Below are 13 crystals that contain germanium with their Poisson's ratio and Debye temperature. Each value was calculated in UPET 0.3.1 with PET-MAD-S 1.6. Whether a crystal can be made is not shown by these calculations. Some entries are known only in theory.

```
crystal             Poisson's ratio  elastic Debye temperature (K)
TaNb3Si3Ge (Pm)                0.32                         390.54
TiWGe2 (Pmm2)                  0.32                         332.05
TaSi3Ge2C2 (P3m1)              0.31                         408.13
SiGe4SnPb2 (Amm2)              0.30                         215.33
GePb2C (Cm)                    0.29                         206.91
HfSiGePbO8 (P-1)               0.29                         558.85
AgGeF6 (P-1)                   0.26                         261.64
Si2GeC (P-4m2)                 0.25                         583.24
Zr3HfSi2Ge2 (Pm)               0.24                         403.48
Si6Ge2Sn3C (P3)                0.24                         397.62
SiGe3Sn2 (Cmc2_1)              0.24                         299.11
Sr2Al3Ge3PbH3 (R3)             0.22                         309.17
WMoSiGe3 (Cm)                  0.17                         513.99
```

The Debye temperature does not follow the Poisson's ratio in any clear way in these data.